### Minimum direct gaps for a set of crystals of space group R-3m that contain sulfur

I run HSE06 calculations in VASP 6.6.1 for 15 crystals of space group R-3m that contain sulfur, and the table shows the resulting minimum direct gaps. Before these calculations, r2SCAN serves to relax the crystal structures. I include the mean atomic mass for comparison, but it comes straight from the formula, not from the calculations.

| crystal | minimum direct gap (eV) | mean atomic mass (u) |
|---|---|---|
| AgGaS2 | 2.3 | 60 |
| HgPbS2 | 1.4 | 118 |
| Sn2SO3 | 3.1 | 53 |
| Sn2Se3S | 1.1 | 84 |
| LiInS2 | 2.8 | 46 |
| TiSn3S8 | 1.5 | 55 |
| Mg2SeS | 3.7 | 40 |
| Rb2ZnSeSO6 | 5.7 | 40 |
| SnPb4Se3S2 | 0.6 | 125 |
| Ge4TeS3 | 0.4 | 64 |
| Pb8Te4SeS3 | 1.0 | 146 |
| Pb2TeS | 1.1 | 144 |
| MgS2 | 2.2 | 29 |
| NaYbS2 | 4.3 | 65 |
| AlAgS2 | 3.2 | 50 |

The minimum direct gap ranges from 0.4 eV for Ge4TeS3 up to 5.7 eV for Rb2ZnSeSO6. On the whole, the mean atomic mass falls as the minimum direct gap rises: where the minimum direct gap is larger, the mean atomic mass tends to be lower. Against this tendency, NaYbS2 has a larger minimum direct gap than MgS2 (4.3 eV against 2.2 eV) and yet a higher mean atomic mass (65 u against 29 u). Averaged over the crystals that contain tellurium, 3 in all, the minimum direct gap is 0.8 eV. For the rest it is 2.7 eV.